The table below lists the transverse speed of sound and minimum optical phonon frequency of 9 crystals of space group Amm2. All values were calculated with SevenNet-0 using SevenNet 0.13.0.

| crystal | transverse speed of sound (km/s) | min. optical phonon at Γ (cm⁻¹) |
|---|---|---|
| Cu2AgSn | 1.4 | 33.56 |
| Ca2NbBiO6 | 1.6 | 49.76 |
| In4SbP3 | 1.9 | 45.16 |
| KTiSn2O6 | 2.0 | 33.51 |
| Li2TaNbO6 | 2.1 | 77.39 |
| MnFeNi9Pt | 2.4 | 66.28 |
| Ta2NbC3 | 3.1 | 56.45 |
| Ba2ScTaO6 | 3.2 | 84.32 |
| K2TiTeO6 | 4.2 | 128.72 |

Crystals with a higher minimum optical phonon frequency tend to have a higher transverse speed of sound as well. An exception is provided by Ca2NbBiO6 and KTiSn2O6. The minimum optical phonon frequency is higher for Ca2NbBiO6, at 49.76 cm⁻¹ compared with 33.51 cm⁻¹, yet the transverse speed of sound of Ca2NbBiO6 is lower, at 1.6 km/s compared with 2.0 km/s. Li2TaNbO6 and Ta2NbC3 constitute a further case in which the tendency is not obeyed. Despite the higher minimum optical phonon frequency of Li2TaNbO6 (77.39 cm⁻¹, as against 56.45 cm⁻¹), the transverse speed of sound calculated for Li2TaNbO6, 2.1 km/s, is lower than the 3.1 km/s of Ta2NbC3. At one end of the range lies K2TiTeO6, with a transverse speed of sound of 4.2 km/s, and at the other end lies Cu2AgSn, with a transverse speed of sound of 1.4 km/s.